# Calculated gap between filled and empty levels and maximum atomic spin moment for point defects in crystals that contain oxygen

Here you find 11 point defects in crystals that contain oxygen, each with its gap between filled and empty levels and maximum atomic spin moment. These numbers come from MS2 calculations run in GPAW 26.7.0. The atomic positions and cell shapes were relaxed with PBE first.

```
crystal    crystal structure                                              defect  gap between filled and empty levels (eV)  max. spin moment of an atom (μB)
HgSO4                      –                   Al-doped, sheet, cell of 24 atoms                                      0.61                              0.41
Mg2NbAlO6                 R3                                              25% Au                                      0.00                              0.48
HfTiO4                  Pmma                                             12.5% N                                      0.00                              0.29
ZnSnO3                   R32                           N-doped, cell of 40 atoms                                      1.02                              0.27
SrCu2O2             I4_1/amd                           N-doped, cell of 30 atoms                                      0.24                              0.16
SiO2                      C2                          Ag-doped, cell of 24 atoms                                      1.01                              0.27
Li2NiW2O8                P-1                         W vacancy, cell of 25 atoms                                      0.68                              0.91
Ta2O5                   Cmmm                                               20% N                                      0.00                              0.25
RbClO3                   R3m                                              25% Sr                                      0.37                              0.08
BeO                 wurtzite  12.5% Li, +2.4% biaxial strain in the (0001) plane                                      0.00                              0.17
Cd2Sn3O8                C2/m   Cd-on-Sn antisite (site 2 of 2), cell of 26 atoms                                      0.30                              0.25
```

For these crystals, the maximum atomic spin moment and the gap between filled and empty levels appear to be unrelated. The W vacancy in Li2NiW2O8 has the largest maximum atomic spin moment of all entries (0.91 μB), while RbClO3 with 25% Sr has the smallest (0.08 μB).